The table lists the densities of states near the Fermi level of 16 crystals of space group P6_3/mmc, calculated with PBEsol in FLEUR. Relaxation of the structures was done separately, with r2SCAN, before the present calculations. The column of mean atomic mass derives from composition alone.

| crystal | mean atomic mass (u) | DOS within 0.2 eV of the Fermi level (states/eV per atom) |
|---|---|---|
| ReB2 | 69 | 0.21 |
| Hf3C2 | 112 | 0.25 |
| HfP | 105 | 0.26 |
| Ag3Sn | 111 | 0.27 |
| TaMoN2 | 76 | 0.33 |
| Al | 27 | 0.39 |
| InSiPb | 117 | 0.46 |
| ScCd3 | 96 | 0.60 |
| Ni3Sn | 74 | 0.61 |
| RuMoN2 | 56 | 0.76 |
| Ru3Mo | 100 | 1.01 |
| Ru3W | 122 | 1.05 |
| Zr3As | 87 | 1.10 |
| Co3Si | 51 | 1.12 |
| RbFeCl3 | 50 | 1.12 |
| NbRu3 | 99 | 1.36 |

Sorting by density of states near the Fermi level gives no consistent order in mean atomic mass.